# Band gap, mean nearest-neighbour distance and electron affinity of films with (0001) faces: calculated values

The following table gives calculated values of the band gap, mean nearest-neighbour distance and electron affinity for 11 films with (0001) faces. All calculations were carried out with PBE in Quantum ESPRESSO.

```
crystal         crystal structure                     film  band gap (eV)  mean nearest-neighbour distance (Å)  electron affinity (eV)
GeO2(0001)                 P3_221                    5.8 Å            2.1                                 1.71                    6.13
In2O3(0001)                     –  10 Å, In at the surface            1.4                                 2.10                    5.02
Rh2O3(0001)                  R-3c                    9.4 Å            0.4                                 1.99                    4.55
GaInO3(0001)                  R-3                   14.3 Å            1.6                                 2.01                    4.52
ScIn3O6(0001)                   –  10 Å, Sc at the surface            1.9                                 2.09                    4.51
Ga2O3(0001)                  R-3c                    4.5 Å            2.3                                 1.85                    3.91
Sc2O3(0001)                  R-3c                    9.6 Å            4.2                                 2.03                    3.82
Mg3Zn2O5(0001)                  –  11 Å, Zn at the surface            2.0                                 2.03                    3.80
ScInO3(0001)                  R-3                    9.7 Å            2.8                                 2.08                    3.41
MgSnO3(0001)                  R-3                    9.5 Å            2.9                                 2.01                    3.19
Y2O3(0001)                   R-3c                   10.1 Å            2.3                                 2.17                    1.26
```

The band gap and the electron affinity largely ran against each other: a larger band gap usually came with a smaller electron affinity. An exception was found in Sc2O3(0001) and Y2O3(0001). Although the band gap was larger for Sc2O3(0001) (4.2 eV) than for Y2O3(0001) (2.3 eV), the electron affinity of Sc2O3(0001) was larger: 3.82 eV against 1.26 eV. Of all the crystals listed, GeO2(0001) had the largest electron affinity and Y2O3(0001) the smallest.